Calculations with PBE+D3(BJ) in VASP gave the volume per atom, density and minimum direct gap of 11 crystals of space group Cm, which are collected in this table.

```
crystal,volume per atom (Å³),density (g/cm³),minimum direct gap (eV)
W4TeSe7,20.4,9.584,1.11
W3MoSe5S3,18.9,8.332,1.26
W3MoSe3S5,18.3,7.900,1.32
ZnSn7O8,17.4,6.125,0.97
MgSn3O4,15.8,5.835,1.36
PtSn2SeS5,21.5,5.777,1.15
Zr2Hf2Se3S5,22.8,5.695,0.45
In3SbSe4S2,25.1,5.596,0.66
AlCuI3Br,29.2,5.220,0.91
Sb4SeS5,24.1,5.012,0.21
GaB5P2N4,12.4,2.701,1.41
```

No crystal in the table had a volume per atom above that of AlCuI3Br, which was 29.2 Å³, or below that of GaB5P2N4, which was 12.4 Å³. In most cases, a larger minimum direct gap went with a smaller volume per atom. One counterexample was W3MoSe5S3, whose minimum direct gap of 1.26 eV was larger than that of ZnSn7O8, at 0.97 eV. Its volume per atom, 18.9 Å³, was nevertheless larger than the 17.4 Å³ found for ZnSn7O8. Not all of the crystals here are known to be makeable. Calculations of this kind did not decide this, and some exist only on paper.